Here we give the density, formation energy and volume per atom for 9 crystals that contain tin. These are calculated values, obtained with PBEsol in VASP 6.6.1.

```
crystal              density (g/cm³)  formation energy (eV/atom)  volume per atom (Å³)
SnPb (Cm)                       7.11                       0.178                38.067
Si6GeSn (P-42m)                 3.41                       0.073                21.919
Cu3Ag7Pd2Sn4 (Pm)              10.16                      -0.095                16.691
Ti6ZnSn (P-6m2)                 5.92                      -0.230                16.530
CdCu2SnSe4 (Aem2)               5.77                      -0.282                24.250
Cd2SnTeS2 (Imm2)                6.33                      -0.389                23.421
Sn2Pb2TeSe2S (Pmmm)             7.21                      -0.430                27.918
Si2SnCO8 (Imm2)                 4.40                      -1.812                 9.905
ZrSn2Pb3O9 (Amm2)               8.63                      -1.858                14.036
```

Across the table, the density does not follow the formation energy in any obvious way. The density ranges from 3.41 g/cm³ for Si6GeSn to 10.16 g/cm³ for Cu3Ag7Pd2Sn4.